### A table of crystals of three elements with their densities of states near the Fermi level

Calculations with SCAN in VASP give the densities of states near the Fermi level for the 11 crystals of three elements in the table below. Before these calculations, the structures were relaxed with a different method, PBE. The mean atomic mass column is read off the formula of each crystal and was not calculated.

| crystal | structure | mean atomic mass (u) | DOS within 0.2 eV of the Fermi level (states/eV per atom) |
|---|---|---|---|
| TiVSi2 | Pmmm | 38.7 | 0.624 |
| Cu2SO | R-3m | 43.8 | 0.521 |
| ZnCo3C | Pm-3m | 50.8 | 0.722 |
| Fe2Co3Ni3 | P-4m2 | 58.1 | 0.639 |
| TiVGe4 | F222 | 64.9 | 0.441 |
| HfMo3N4 | P2/m | 65.3 | 0.439 |
| WMo3N4 | P-3m1 | 66.0 | 0.340 |
| WMoN2 | P-3m1 | 77.0 | 0.425 |
| Ta3MoSi4 | Pm | 93.9 | 0.504 |
| HfWN2 | P-6m2 | 97.6 | 0.132 |
| HfW2N3 | P-3m1 | 98.0 | 0.389 |

Of all the crystals in the table, ZnCo3C has the highest density of states near the Fermi level, 0.722 states/eV per atom, and HfWN2 the lowest, 0.132 states/eV per atom. Crystals with a higher density of states near the Fermi level mostly have a lower mean atomic mass.

ZnCo3C and TiVSi2 go against the tendency. Although the density of states near the Fermi level of ZnCo3C is higher (0.722 states/eV per atom versus 0.624 states/eV per atom), its mean atomic mass is higher than that of TiVSi2 (50.8 u versus 38.7 u). Fe2Co3Ni3 and Cu2SO also go against the tendency. Although Fe2Co3Ni3 has the higher density of states near the Fermi level (0.639 states/eV per atom compared with 0.521 states/eV per atom), its mean atomic mass (58.1 u) is higher than that of Cu2SO (43.8 u). The 4 crystals that contain tungsten have a mean density of states near the Fermi level of 0.322 states/eV per atom, the others one of 0.556 states/eV per atom.